## Worked example: density and volume per atom of crystals of two elements

For this exercise we calculated the density and volume per atom of 10 crystals of two elements with PBE, using VASP, and collected the results in the table.

```
crystal,structure,density (g/cm³),volume per atom (Å³)
CdAu2,cubic Laves,13.8,20.30
SmNb,P-3m1,7.9,25.63
Cu2H3,Pmmm,3.3,13.25
ZrV3,Cu3Au type,6.3,16.20
NaIr,CsCl type,10.6,16.91
ErH4,Pm-3m,4.2,13.57
Sn2Br,cubic Laves,5.9,29.91
Pt2S,I4/mmm,15.3,15.23
Ca3W,I4/mmm,4.5,28.02
BBi,rock salt,9.9,18.36
```

In this table the density and the volume per atom show no clear relation to each other. We use the relation density = mean atomic mass / volume per atom. With u for the mass and Å³ for the volume, the result times 1.6605 is in g/cm³. The volume per atom is largest for Sn2Br, at 29.91 Å³, and smallest for Cu2H3, at 13.25 Å³.